# Calculated band gaps of crystals that contain lead

Using GPAW, the band gaps of 8 crystals that contain lead were calculated with RPBE. The results are tabulated below. The crystal structures had been relaxed beforehand with r2SCAN. No calculation is involved in the mean atomic mass, which is fixed by the formula.

```json
[
  {"crystal": "Si2Ge2PbC", "structure": "Cm", "band gap (eV)": 0.00, "mean atomic mass (u)": 70.11},
  {"crystal": "Si4GePb2C5", "structure": "Cm", "band gap (eV)": 0.00, "mean atomic mass (u)": 54.95},
  {"crystal": "Ru4SiPb3", "structure": "R3", "band gap (eV)": 0.00, "mean atomic mass (u)": 131.75},
  {"crystal": "SiSn2Pb5", "structure": "P3m1", "band gap (eV)": 0.00, "mean atomic mass (u)": 162.69},
  {"crystal": "CdPbTeSe", "structure": "R3m", "band gap (eV)": 0.15, "mean atomic mass (u)": 131.55},
  {"crystal": "PbSe", "structure": "rock salt", "band gap (eV)": 0.42, "mean atomic mass (u)": 143.09},
  {"crystal": "PbBr2", "structure": "rutile", "band gap (eV)": 2.61, "mean atomic mass (u)": 122.34},
  {"crystal": "Sr2HfPbO6", "structure": "Fm-3m", "band gap (eV)": 2.76, "mean atomic mass (u)": 65.69}
]
```

No clear relation between the mean atomic mass and the band gap is seen in this table. Among the listed crystals, 4 contain silicon. Their mean band gap is 0.00 eV, compared with 1.48 eV for the rest.